Crystals of four elements: maximum atomic spin moment, volume per atom and band gap

Using VASP 6.6.1 with r2SCAN, we calculated the maximum atomic spin moment, volume per atom and band gap of 6 crystals of four elements. Here are the numbers. We list the mean atomic mass for reference. It is taken from the formula rather than computed.

```
crystal      structure  max. spin moment of an atom (μB)  volume per atom (Å³)  band gap (eV)  mean atomic mass (u)
CuPb2TeO6         I4/m                               0.7                12.942            1.0                    70
SrCaRu2O6        I-42m                               1.4                11.810            0.0                    43
Ca2IrSnO6       P4/mmm                               0.6                12.567            0.0                    49
Sr2CrSnO6        Fm-3m                               2.1                12.318            0.0                    44
MnCr3Co4Ge4       C2/m                               3.6                12.645            0.0                    61
CoPdPtRu          Pmmm                               2.2                14.205            0.0                   115
```

If we rank the crystals by mean atomic mass and then by volume per atom, we get the same list both times. For the volume per atom, the range runs from 11.810 Å³ for SrCaRu2O6 up to 14.205 Å³ for CoPdPtRu.